For 14 point defects in crystals that contain hafnium, the distance to the site's neighbours, density of states near the Fermi level and change in volume per atom given below were computed with the unnamed plane-wave code at the PBE level.

| crystal | crystal structure | defect | mean distance to neighbours (Å) | DOS within 0.4 eV of the Fermi level (states/eV per atom) | change in volume (%) |
|---|---|---|---|---|---|
| HfTiSi4 | F222 | W-doped, cell of 36 atoms | 2.697 | 0.312 | -1.690 |
| Zr2HfTiSi4 | Pm | 12.5% Nb | 2.694 | 0.355 | -0.960 |
| HfSi | Pnma | 6.25% Nb | 2.727 | 0.299 | -0.672 |
| Hf4AlN3 | P6_3/mmc | 16.7% Si | 3.039 | 0.262 | -0.584 |
| ZrHfNbN3 | Imm2 | Sc-doped, cell of 30 atoms | 2.242 | 0.353 | -0.531 |
| HfNbW2C3 | R3m | Ti-doped, cell of 28 atoms | 2.157 | 0.304 | -0.332 |
| Sc3HfN4 | Pm-3m | O-doped, cell of 32 atoms | 2.305 | 0.158 | -0.069 |
| HfB2 | P6/mmm | Y-doped, cell of 54 atoms | 2.556 | 0.073 | 0.988 |
| Hf4CN2 | I-4m2 | Sn-doped, cell of 35 atoms | 2.470 | 0.444 | 1.080 |
| ZrHfN | Pmn2_1 | 25% C | 2.284 | 0.492 | 1.390 |
| HfTi3C2N2 | Pm | Zr-doped, cell of 32 atoms | 2.223 | 0.311 | 1.940 |
| HfTi4N5 | R-3m | 5% S | 2.388 | 0.407 | 2.635 |
| ZrHfAl4C5 | R3m | Hg-doped, cell of 33 atoms | 2.268 | 0.206 | 2.767 |
| Hf6C5 | C2/m | 20% Cl | 2.547 | 0.316 | 6.250 |

The present results reveal no clear association between density of states near the Fermi level and distance to the site's neighbours. The density of states near the Fermi level ranges from 0.073 states/eV per atom for Y-doped HfB2 to 0.492 states/eV per atom for ZrHfN with 25% C.